Calculated values, PBE in GPAW: formation energy and mean nearest-neighbour distance for 15 crystals of space group Pm, one row per crystal. Mean atomic masses follow from the formulas alone.

```
crystal	formation energy (eV/atom)	mean nearest-neighbour distance (Å)	mean atomic mass (u)
Cu2AgAu2PdSn2	-0.12	2.7626	122
PdPt3Si4	-0.62	2.4454	100
Zr4Pt3RuSi4	-1.10	2.5707	97
Al3In3Co2Au2	-0.20	2.5640	94
Zn2Hg2SeS3	-0.44	2.4507	88
NiPd2PtSi4	-0.54	2.3958	72
Si4GeSnAs8	0.17	2.4349	65
Co2Ni2PtSi3	-0.29	2.3310	64
Mn3ZnSe3S	-0.45	2.4692	62
ZrTiSiGe	-0.76	2.5960	60
Ni5Pd3Si8	-0.48	2.3337	52
KScHfSnO6	-2.51	2.0826	48
SiGe5P8	0.20	2.3424	46
Si4GeSnP8	0.08	2.2969	39
ZrTiH2	-0.37	1.9222	35
```

On the whole the mean atomic mass goes up with the mean nearest-neighbour distance, with some exceptions. One exception is ZrTiSiGe: its mean nearest-neighbour distance is larger than that of PdPt3Si4 (2.5960 Å against 2.4454 Å), yet its mean atomic mass is lower (60 u against 100 u). Of all rows, Cu2AgAu2PdSn2 shows the largest mean nearest-neighbour distance, at 2.7626 Å. The smallest mean nearest-neighbour distance belongs to ZrTiH2, at 1.9222 Å. The mean nearest-neighbour distance hardly separates Zr4Pt3RuSi4 from ZrTiSiGe (2.5707 Å against 2.5960 Å), while the mean atomic mass does: 97 u against 60 u.